Change in volume per atom and distance to the site's neighbours of point defects in crystals that contain tellurium

The table lists the change in volume per atom and distance to the site's neighbours of 16 point defects in crystals that contain tellurium, calculated with r2SCAN in the unnamed plane-wave code.

```
crystal      crystal structure                      defect  change in volume (%)  mean distance to neighbours (Å)
TlBiTe2                   R-3m  Zn-doped, cell of 28 atoms                 -3.17                             3.21
GeSn4Te5                    I4  In-doped, cell of 40 atoms                 -0.63                             3.18
Sn3Te2Se                 P-3m1  Br-doped, cell of 24 atoms                  2.02                             3.18
GeTe                       R3m  Na-doped, cell of 32 atoms                 -0.25                             3.12
PbTe                 rock salt  Lu-doped, cell of 32 atoms                 -0.73                             3.10
SnTe                 rock salt   N-doped, cell of 32 atoms                 -0.81                             3.00
Sc2GeTe4                 I-4m2  Ga-doped, cell of 35 atoms                  0.28                             2.98
CrTe                 NiAs type                    16.7% Br                  0.62                             2.93
ZnCdTe2                   P3m1  Ga-doped, cell of 36 atoms                  1.10                             2.82
SnSb2Te2S2                R-3m                      25% Ag                 -2.24                             2.80
CdTe               zinc blende  Ta-doped, cell of 32 atoms                  0.34                             2.74
InCuTe2                  I-42d  Si-doped, cell of 32 atoms                 -0.91                             2.72
MgHg3Te4                 I-42m  Ga-doped, cell of 32 atoms                 -0.02                             2.71
Mg2InAgTe4               I-42m  Si-doped, cell of 32 atoms                 -0.96                             2.68
In3AgP2Te2               P-4m2                    12.5% Ge                  0.49                             2.60
MgZn4Te2Se3                 Cm                    11.1% As                 -0.22                             2.40
```

No consistent pattern links the change in volume per atom to the distance to the site's neighbours in these data. The distance to the site's neighbours ranges from 2.40 Å for MgZn4Te2Se3 with 11.1% As to 3.21 Å for Zn-doped TlBiTe2. Of the crystals listed, 3 contain magnesium. Their mean distance to the site's neighbours is 2.60 Å, while that of the others is 2.95 Å.